For 12 crystals of space group Pm, band gaps were computed. The method was G0W0@PBE, and the program was VASP. The table shows the results. The crystal structures were relaxed beforehand with r2SCAN+rVV10, a different method. The mean atomic mass comes from the formula, not from the calculations.

```
crystal      band gap (eV)  mean atomic mass (u)
Ge2Sn2Se3S           0.771                  81.5
WSeS                 1.343                  98.3
Mo4Te7Se             0.996                 113.0
Sn4Se3S              0.858                  93.0
Sn4Te2SeS            0.674                 105.1
W2TeSe2S             1.152                 114.2
WMo3TeSe3S4          1.184                  80.4
W4TeSe3S4            1.266                 102.3
Mo4TeSe3S4           1.117                  73.0
W4Te7Se              1.171                 142.3
Ge4TeSe3             0.876                  81.9
WMo3Se3S5            1.264                  72.4
```

The band gap varies without clear relation to the mean atomic mass.